Computed band gap, electron affinity and surface energy for a set of films that contain gallium

The following table gives calculated values for the band gap, electron affinity and surface energy of 12 films that contain gallium. The calculations were carried out in VASP with PBE.

```
crystal             crystal structure    film  band gap (eV)  electron affinity (eV)  surface energy (J/m²)
Al3Ga2As5(11-20)                  R3m   8.1 Å          1.104                   4.090                   0.64
AlGaO3(10-11)                     R-3   4.1 Å          2.399                   3.737                   1.08
GaP(11-20)                       R-3m   5.8 Å          0.175                   4.777                   0.84
GaInP2(11-20)                    P3m1   8.1 Å          1.661                   3.766                   0.50
LiGaAsI(11-20)                    R3m  10.4 Å          1.039                   3.970                   0.32
GaCuTe2(110)                    I-42d   8.6 Å          0.907                   3.862                   0.29
Ga2CS(11-20)                      R3m   7.0 Å          0.987                   4.203                   0.94
GaAlN2(11-20)                    P3m1   7.9 Å          2.034                   3.646                   1.91
GaCuSe2(110)                    I-42d   4.0 Å          1.790                   3.779                   0.26
Ga2InN3(010)                     Imm2   5.0 Å          1.021                   4.785                   1.60
AlGa3Sb2As2(11-20)               P3m1   8.4 Å          1.050                   3.918                   0.40
Al2GaIn2Sb5(11-20)                R3m   4.5 Å          1.165                   3.780                   0.34
```

Among these crystals, the band gap is largest for AlGaO3(10-11) and smallest for GaP(11-20), with values of 2.399 eV and 0.175 eV respectively. There is a general tendency for the electron affinity to be smaller where the band gap is larger. The tendency does not hold for every pair. Compare Al3Ga2As5(11-20) and GaCuTe2(110): Al3Ga2As5(11-20) has the larger band gap (1.104 eV against 0.907 eV), while its electron affinity is larger (4.090 eV against 3.862 eV).